Here we collect the band gaps of 15 crystals of space group Cm. The values come from calculations with optB88-vdW, run in VASP. All structures were first relaxed with PBEsol. The calculations here used those structures. The mean atomic mass is not a calculated result. It follows from the formula.

```json
[
  {"crystal": "Al2SiGeO7", "band gap (eV)": 3.75, "mean atomic mass (u)": 24.24},
  {"crystal": "Ga2SiGeO7", "band gap (eV)": 2.84, "mean atomic mass (u)": 32.01},
  {"crystal": "In2SiGeO7", "band gap (eV)": 2.58, "mean atomic mass (u)": 40.21},
  {"crystal": "Al2GaInO6", "band gap (eV)": 2.24, "mean atomic mass (u)": 33.45},
  {"crystal": "HfTiPb2N4", "band gap (eV)": 2.06, "mean atomic mass (u)": 87.10},
  {"crystal": "B4PN3", "band gap (eV)": 1.46, "mean atomic mass (u)": 14.53},
  {"crystal": "AlGaInN3", "band gap (eV)": 1.26, "mean atomic mass (u)": 42.26},
  {"crystal": "MgZn4O5", "band gap (eV)": 1.23, "mean atomic mass (u)": 36.58},
  {"crystal": "Rb2Ge2I3Br3", "band gap (eV)": 0.59, "mean atomic mass (u)": 93.66},
  {"crystal": "Si11GeSn2C2", "band gap (eV)": 0.00, "mean atomic mass (u)": 40.19},
  {"crystal": "In3Ag3Te5Se", "band gap (eV)": 0.00, "mean atomic mass (u)": 115.42},
  {"crystal": "Ga3In3Sb5As", "band gap (eV)": 0.00, "mean atomic mass (u)": 103.11},
  {"crystal": "MgCoSn2O4", "band gap (eV)": 0.00, "mean atomic mass (u)": 48.08},
  {"crystal": "GaTlTeSe", "band gap (eV)": 0.00, "mean atomic mass (u)": 120.17},
  {"crystal": "SiGe2Sn", "band gap (eV)": 0.00, "mean atomic mass (u)": 73.01}
]
```

The band gap and the mean atomic mass tend to move in opposite directions. A larger band gap usually goes with a lower mean atomic mass. HfTiPb2N4 and Si11GeSn2C2 go against this trend. HfTiPb2N4 has the larger band gap of the two, 2.06 eV against 0.00 eV. Yet its mean atomic mass is higher: 87.10 u against 40.19 u.